**Films with (001) faces, calculated electron affinity, ionisation energy and band gap**

This table holds calculated electron affinity, ionisation energy and band gap of 7 films with (001) faces. Method: LDA, program: VASP 6.6.1. Atomic positions and cells were first relaxed with r2SCAN.

| crystal | crystal structure | film | electron affinity (eV) | ionisation energy (eV) | band gap (eV) |
|---|---|---|---|---|---|
| GeO2(001) | P4_12_12 | 12.6 Å | 6.149 | 8.3 | 2.1 |
| Al4GeO8(001) | C2/m | 15.1 Å | 4.774 | 6.9 | 2.1 |
| SrS(001) | rock salt | 17.9 Å | 2.506 | 4.8 | 2.3 |
| CsAgCl2(001) | Cmcm | 8.3 Å | 3.172 | 5.7 | 2.6 |
| ThGeO4(001) | I4_1/a | 14.3 Å | 3.290 | 7.1 | 3.8 |
| HfO2(001) | P2_1/c | 10.5 Å | 3.456 | 7.5 | 4.1 |
| BaWO4(001) | I4_1/a | 6.3 Å | 2.549 | 7.1 | 4.5 |

Ionisation energy ranges from 4.8 eV for SrS(001) to 8.3 eV for GeO2(001). Where the electron affinity is larger, the ionisation energy is usually higher too. Al4GeO8(001) does not fit this trend. Its electron affinity is larger than that of ThGeO4(001) (4.774 eV against 3.290 eV), yet its ionisation energy is lower (6.9 eV against 7.1 eV). For SrS(001) and BaWO4(001) the electron affinity is close, 2.506 eV and 2.549 eV, while the ionisation energy is clearly apart, 4.8 eV and 7.1 eV.